## Calculated distance to the site's neighbours, maximum gap near the Fermi level and change in volume per atom for point defects in crystals that contain silicon

Here are 11 point defects in crystals that contain silicon with their distance to the site's neighbours, maximum gap near the Fermi level and change in volume per atom. The values were calculated with LDA, using CP2K.

```
crystal,crystal structure,defect,mean distance to neighbours (Å),max. gap near the Fermi level (eV),change in volume (%)
Si3Ge4Sn,Amm2,"Sb-doped, −2% biaxial strain in the (001) plane, cell of 32 atoms",2.5819,0.28,-0.31
Si,Cmcm,"Sb-doped, cell of 36 atoms",2.5551,0.29,1.40
Si11Ge,P-4m2,4.55% B,2.0495,0.31,-3.74
Si2Ge,P3m1,"Al-doped, cell of 24 atoms",2.4082,0.38,1.13
SiGe,Pmna,"25% P, −3% biaxial strain in the (001) plane",2.3385,0.39,-2.03
VCoSi,half-Heusler,12.5% Ti,2.3554,0.48,0.99
Zn2Si2As3P,C2,"Ga-doped, cell of 48 atoms",2.3877,1.07,0.36
ZnSiP2,I-42d,10% Sn,2.4512,1.19,1.69
SiC,wurtzite,"N-doped, +1.5% biaxial strain in the (0001) plane, cell of 36 atoms",1.9313,2.35,-0.59
Si3Ge3N8,Pm,"O-doped, cell of 28 atoms",1.8353,3.17,1.29
SiGeO4,I-4,"In-doped, +2.25% biaxial strain in the (001) plane, cell of 24 atoms",2.0060,3.99,3.30
```

The distance to the site's neighbours is largest for Sb-doped Si3Ge4Sn (2.5819 Å) and smallest for O-doped Si3Ge3N8 (1.8353 Å). As a rough guide, the crystals whose maximum gap near the Fermi level is larger are mostly the ones whose distance to the site's neighbours is smaller. Compare ZnSiP2 with 10% Sn with Si11Ge with 4.55% B: the maximum gap near the Fermi level is 1.19 eV for ZnSiP2 with 10% Sn and 0.31 eV for Si11Ge with 4.55% B, so ZnSiP2 with 10% Sn has the larger maximum gap near the Fermi level. Even so, its distance to the site's neighbours of 2.4512 Å is larger than the 2.0495 Å of Si11Ge with 4.55% B.